Crystals of three elements, calculated minimum direct gap, effective electron mass and effective hole mass

The minimum direct gap, effective electron mass and effective hole mass below were calculated for 7 crystals of three elements with r2SCAN, using Quantum ESPRESSO. Structural relaxation used a different method, LDA.

<table>
<tr><th>crystal</th><th>structure</th><th>minimum direct gap (eV)</th><th>electron mass (mₑ)</th><th>hole mass (mₑ)</th></tr>
<tr><td>Mg5ZnO6</td><td>P-3m1</td><td>4.5</td><td>0.440</td><td>1.759</td></tr>
<tr><td>BaHI</td><td>P4/nmm</td><td>3.0</td><td>0.456</td><td>0.728</td></tr>
<tr><td>Ag3AuS2</td><td>R32</td><td>1.8</td><td>0.416</td><td>0.773</td></tr>
<tr><td>Si2CO6</td><td>C2</td><td>7.3</td><td>0.507</td><td>2.774</td></tr>
<tr><td>Ca5ZnO6</td><td>P-3m1</td><td>4.2</td><td>0.673</td><td>0.954</td></tr>
<tr><td>K3ICl2</td><td>P-6m2</td><td>4.1</td><td>0.432</td><td>1.056</td></tr>
<tr><td>TiSi4C5</td><td>R3m</td><td>1.8</td><td>1.009</td><td>0.692</td></tr>
</table>

As effective hole mass rises, minimum direct gap mostly rises too. Compare Ag3AuS2 with BaHI. With 0.773 mₑ, Ag3AuS2 has the larger effective hole mass (against 0.728 mₑ), yet its minimum direct gap of 1.8 eV is smaller than the 3.0 eV of BaHI.